### Maximum shift of a host atom, defect formation energy, maximum gap near the Fermi level and outward shift of the neighbours of aluminium vacancies: calculated values

Listed below are 11 aluminium vacancies with their maximum shift of a host atom, defect formation energy, maximum gap near the Fermi level and outward shift of the neighbours, calculated in VASP at the r2SCAN level.

```
crystal     crystal structure                                      defect  max. shift of a host atom (Å)  defect formation energy (eV)  max. gap near the Fermi level (eV)  mean outward shift of neighbours (Å)
Al3Ga2Sb5                 R3m  Al vacancy (site 1 of 3), cell of 29 atoms                            0.3                         2.758                                0.46                                −0.260
AlP                      Pa-3                Al vacancy, cell of 31 atoms                            0.5                         4.167                                0.54                                 0.133
Al3In2P5                  R3m  Al vacancy (site 1 of 3), cell of 29 atoms                            2.2                         4.408                                0.55                                −0.636
AlInS3                    R3c                Al vacancy, cell of 29 atoms                            0.2                         6.397                                2.02                                 0.090
AlIn2N3                  P3m1                Al vacancy, cell of 23 atoms                            0.4                         7.925                                0.54                                 0.366
Al3Ga2InN6                 Cm  Al vacancy (site 1 of 3), cell of 35 atoms                            0.3                         9.446                                1.29                                 0.222
AlN                  wurtzite                Al vacancy, cell of 35 atoms                            0.2                         9.572                                3.29                                 0.187
Mg3Al2O6                  R3m  Al vacancy (6-fold site), cell of 43 atoms                            0.3                        11.230                                3.58                                 0.276
Al2O3                     R-3  Al vacancy (site 1 of 3), cell of 39 atoms                            0.1                        13.276                                6.42                                 0.134
LaAlO3                 I4/mcm                Al vacancy, cell of 39 atoms                            0.2                        13.286                                3.95                                 0.118
AlF3                ReO3 type                Al vacancy, cell of 31 atoms                            0.0                        19.730                                8.09                                 0.001
```

The Al vacancy in AlF3 shows the largest maximum gap near the Fermi level in the table, 8.09 eV. The smallest maximum gap near the Fermi level, 0.46 eV, belongs to the Al vacancy in Al3Ga2Sb5. As a tendency, the crystals with the larger maximum gaps near the Fermi level also have the higher defect formation energies. The tendency does not hold for the Al vacancy in Al3In2P5 compared with the Al vacancy in AlIn2N3. Although the maximum gap near the Fermi level of the Al vacancy in Al3In2P5 is larger, at 0.55 eV against 0.54 eV, its defect formation energy of 4.408 eV is lower than the 7.925 eV of the Al vacancy in AlIn2N3. A mean maximum gap near the Fermi level of 1.10 eV is found for the 4 crystals that contain indium, compared with 3.76 eV for the rest. Each defect is neutral, and its energy assumes that atoms are exchanged with the pure elements.